**Computed values of density of states near the Fermi level and maximum shift of a host atom: point defects in crystals that contain zinc**

Values of density of states near the Fermi level and maximum shift of a host atom are given for 9 point defects in crystals that contain zinc. All were calculated with PBE in Quantum ESPRESSO 7.5.

```
crystal    crystal structure                                      defect  DOS within 0.4 eV of the Fermi level (states/eV per atom)  max. shift of a host atom (Å)
Ti4ZnSiC2              P-6m2  Ti vacancy (site 1 of 2), cell of 31 atoms                                                      0.578                           0.13
Zn2Pt           antifluorite            H interstitial, cell of 25 atoms                                                      0.307                           0.36
Li2VZnO4               P-6m2                Li vacancy, cell of 31 atoms                                                      0.117                           0.23
ZnAu               CsCl type                Zn vacancy, cell of 31 atoms                                                      0.256                           0.05
Ti2Zn                 I4/mmm                Ti vacancy, cell of 26 atoms                                                      0.968                           0.23
Zn                       hcp            O interstitial, cell of 37 atoms                                                      0.212                           0.42
Na2TaZnO4              P-6m2         Na-on-Zn antisite, cell of 32 atoms                                                      0.108                           0.17
Zn5Cd                  P-6m2  Zn vacancy (site 2 of 3), cell of 23 atoms                                                      0.292                           0.32
LiZn2Au              Heusler         Au-on-Zn antisite, cell of 32 atoms                                                      0.263                           0.10
```

Across the table, the density of states near the Fermi level ranges from 0.108 states/eV per atom for the Na-on-Zn antisite in Na2TaZnO4 to 0.968 states/eV per atom for the Ti vacancy in Ti2Zn. Sorting the entries by maximum shift of a host atom does not bring the density of states near the Fermi level into any clear order.